**Computed defect formation energy and maximum shift of a host atom of selected silicon interstitials**

Listed are 11 silicon interstitials together with their defect formation energy and maximum shift of a host atom. The values were calculated in VASP with PBEsol.

| crystal | crystal structure | defect | defect formation energy (eV) | max. shift of a host atom (Å) |
|---|---|---|---|---|
| PtSi | Pnma | Si interstitial, cell of 33 atoms | 6.233 | 0.38 |
| Hf2PtIrSi2 | Pmc2_1 | Si interstitial, cell of 25 atoms | 4.079 | 0.41 |
| Pt2MoSi3 | Pmc2_1 | Si interstitial, cell of 25 atoms | 3.385 | 1.82 |
| Si5Ge2 | Imm2 | Si interstitial, cell of 29 atoms | 3.172 | 1.52 |
| Si | P6_3/mmc | Si interstitial, cell of 37 atoms | 2.846 | 0.09 |
| CoSi2 | R-3m | Si interstitial, −2.25% biaxial strain in the (111) plane, cell of 25 atoms | 2.543 | 1.96 |
| Si5C3 | P-43m | Si interstitial, cell of 33 atoms | 2.430 | 1.53 |
| BaSi2 | P4_332 | Si interstitial, cell of 25 atoms | 2.380 | 1.27 |
| FePtSi4 | R-3m | Si interstitial, cell of 25 atoms | 2.241 | 0.34 |
| Mg6SiGe2 | Immm | Si interstitial, cell of 37 atoms | 2.005 | 0.12 |
| Zn4SiGeO8 | I-4 | Si interstitial, cell of 29 atoms | 1.899 | 1.50 |

No consistent relation between the defect formation energy and the maximum shift of a host atom can be seen in these data. Averaged over the 4 crystals that contain platinum, the defect formation energy is 3.984 eV. For the others it is 2.468 eV. All defects considered here are neutral. Their energies are given for exchange of atoms with the pure elements.